# Calculated minimum direct gap, electron affinity and ionisation energy of single layers

Calculated values of minimum direct gap, electron affinity and ionisation energy are reported here for 8 single layers. All calculations used HSE06+D3(BJ) as implemented in VASP 6.6.1. Relaxation of the structures had been done separately with PBE.

| crystal | minimum direct gap (eV) | electron affinity (eV) | ionisation energy (eV) |
|---|---|---|---|
| In2Te3 | 1.44 | 3.982 | 5.35 |
| GaGeTe | 1.45 | 3.988 | 5.35 |
| Bi2Te3 | 1.70 | 4.132 | 5.74 |
| GeSnSe4 | 1.01 | 5.453 | 6.35 |
| GeSnS4 | 1.99 | 5.339 | 7.17 |
| BiI3 | 3.44 | 3.937 | 7.22 |
| CdGeCl6 | 3.95 | 4.847 | 8.76 |
| GeSnO4 | 4.61 | 5.255 | 9.69 |

GeSnO4 has the largest minimum direct gap, at 4.61 eV. GeSnSe4 has the smallest, at 1.01 eV. A larger minimum direct gap mostly goes with a higher ionisation energy in this table. Compared with GeSnSe4, GaGeTe has a larger minimum direct gap (1.45 eV against 1.01 eV) but a lower ionisation energy (5.35 eV against 6.35 eV), contrary to the tendency. Averaged over the 3 entries that contain tellurium, the minimum direct gap is 1.53 eV, compared with 3.00 eV for the rest.